**Crystals that contain niobium: calculated volume per atom, transverse speed of sound, elastic constant C33 and shear modulus**

This table gives the volume per atom, transverse speed of sound, elastic constant C33 and shear modulus for 13 crystals that contain niobium. The values come from calculations with PET-OMat-S, done in UPET 0.3.1.

\begin{tabular}{lrrrr}
\hline
crystal & volume per atom (Å³) & transverse speed of sound (km/s) & C33 (GPa) & shear modulus (GPa) \\
\hline
Nb3AlRu2 (P4/mmm) & 16.522 & 2.79 & 213.3 & 66 \\
NaNbSO2 (P4/mmm) & 15.901 & 4.45 & 220.5 & 74 \\
TiNbCoRu (P4mm) & 14.692 & 2.92 & 276.5 & 73 \\
Nb3V3Mn2 (R3m) & 14.507 & 2.40 & 236.2 & 44 \\
NbAlCoNi (P4mm) & 13.040 & 3.32 & 250.9 & 83 \\
TaNbCo12Mo2 (P-6m2) & 11.742 & 3.33 & 420.3 & 115 \\
Zr4NbCrN6 (P-3m1) & 11.333 & 4.19 & 340.3 & 128 \\
Ta4NbC5 (R-3m) & 11.269 & 3.68 & 493.1 & 175 \\
Ta2Nb2CN3 (P4/mmm) & 11.022 & 2.94 & 602.6 & 98 \\
NbMoCN (P3m1) & 10.904 & 4.53 & 622.7 & 168 \\
TiNb3CN3 (P4/mmm) & 10.833 & 4.22 & 562.3 & 130 \\
TiTa2Nb2N5 (P-6m2) & 10.801 & 4.48 & 737.3 & 206 \\
Ti2NbC2N (I4mm) & 10.492 & 5.27 & 519.2 & 166 \\
\hline
\end{tabular}

Of all crystals in the table, Nb3AlRu2 has the largest volume per atom, at 16.522 Å³. The smallest volume per atom belongs to Ti2NbC2N, at 10.492 Å³. As a tendency, the volume per atom is smaller in crystals whose elastic constant C33 is higher. This does not hold for every pair. NbMoCN and Ti2NbC2N go against this tendency. The elastic constant C33 of NbMoCN is higher, 622.7 GPa against 519.2 GPa. Yet its volume per atom is larger, 10.904 Å³ against 10.492 Å³.

Some of these crystals exist only on paper. Calculations like these do not show whether they can be made.